The calculations cover 6 crystals that contain mercury. They were run with PBE+D3(BJ) in ABINIT. The table collects the resulting band gaps. The crystal structures were relaxed beforehand with PBE. The mean atomic mass is not a calculated result. It follows directly from the formula. The calculations treat all these crystals alike. They do not reveal whether each can be made. Some exist only on paper.

| crystal | mean atomic mass (u) | band gap (eV) |
|---|---|---|
| HgSO4 (F-43m) | 49.44 | 1.52 |
| Cd4HgS5 (I-4m2) | 81.05 | 0.65 |
| Be2HgTe2Se (I-4m2) | 92.13 | 0.67 |
| Cd2HgTe2Se (I-4m2) | 126.60 | 0.00 |
| ZnCdHg2Te4 (I-42m) | 136.17 | 0.00 |
| HgCdTe2 (P-4m2) | 142.05 | 0.00 |

A larger band gap usually means a lower mean atomic mass in this table. The link is a tendency, not an exact one. One exception is Be2HgTe2Se against Cd4HgS5. Be2HgTe2Se has the larger band gap (0.67 eV against 0.65 eV). Yet its mean atomic mass is higher: 92.13 u against 81.05 u.